**Calculated ionisation energy and electron affinity for sheets that contain selenium**

Using optB86b-vdW in VASP, we computed the ionisation energy and electron affinity of 7 sheets that contain selenium. The table summarizes these results. Before computing these properties, we relaxed each structure with PBE+D3(BJ).

| crystal | form | ionisation energy (eV) | electron affinity (eV) |
|---|---|---|---|
| PtSnSe2S2 | single layer | 6.079 | 4.89 |
| BiSbSe3 | single layer | 5.817 | 5.11 |
| GaInSeS | 3 layers | 5.817 | 4.91 |
| W2SeS3 | 2 layers | 5.636 | 4.29 |
| GaSe | 2 layers | 5.607 | 4.19 |
| MoSeS | 2 layers | 5.366 | 4.27 |
| WSeS | 2 layers | 5.215 | 3.95 |

The ionisation energy spans from 5.215 eV for WSeS to 6.079 eV for PtSnSe2S2. In most cases, the crystals with a larger electron affinity also have a higher ionisation energy. BiSbSe3 and PtSnSe2S2 form an exception. BiSbSe3 leads in electron affinity, with 5.11 eV against 4.89 eV. Its ionisation energy is lower nonetheless, with 5.817 eV against 6.079 eV.